The table lists the density, band gap and formation energy of 10 crystals that contain gallium, calculated with r2SCAN+rVV10 in the unnamed plane-wave code. Of the quantities shown, the mean atomic mass is the one set by the formula alone.

| crystal | mean atomic mass (u) | density (g/cm³) | band gap (eV) | formation energy (eV/atom) |
|---|---|---|---|---|
| GaS (P6_3mc) | 50.9 | 3.9 | 1.9 | -0.8321 |
| Al2GaSbAsP (P1) | 58.6 | 4.1 | 1.4 | -0.4479 |
| Ga2GeSb2S7 (P3m1) | 56.7 | 4.5 | 0.5 | -0.4522 |
| AlGa2SbAs2 (Pm) | 73.0 | 4.9 | 0.7 | -0.3748 |
| Sc3GaInN5 (R3m) | 38.9 | 5.8 | 1.5 | -1.3791 |
| Ga2GeSb2Se7 (P3m1) | 84.0 | 5.8 | 0.2 | -0.3488 |
| Ga2GeSb2Te7 (P3m1) | 112.4 | 6.4 | 0.0 | -0.1398 |
| Ga3InGeTe7 (P3m1) | 107.5 | 6.4 | 0.0 | -0.2157 |
| Nb2GaC (R-3m) | 66.9 | 7.7 | 0.0 | -0.5526 |
| GaCu2Ag4Sn (Amm2) | 93.4 | 9.6 | 0.0 | 0.0654 |

Replacing one element by the next heavier one in its group lowers the band gap each time: Ga2GeSb2S7 0.5 eV, Ga2GeSb2Se7 0.2 eV, Ga2GeSb2Te7 0.0 eV. As the density increases, the band gap mostly decreases. The tendency fails for Sc3GaInN5 and Ga2GeSb2S7. Although Sc3GaInN5 has the higher density, 5.8 g/cm³ against 4.5 g/cm³, its band gap of 1.5 eV is larger than the 0.5 eV of Ga2GeSb2S7. A mean band gap of 0.2 eV holds for the 4 crystals that contain germanium. The remaining ones average 0.9 eV.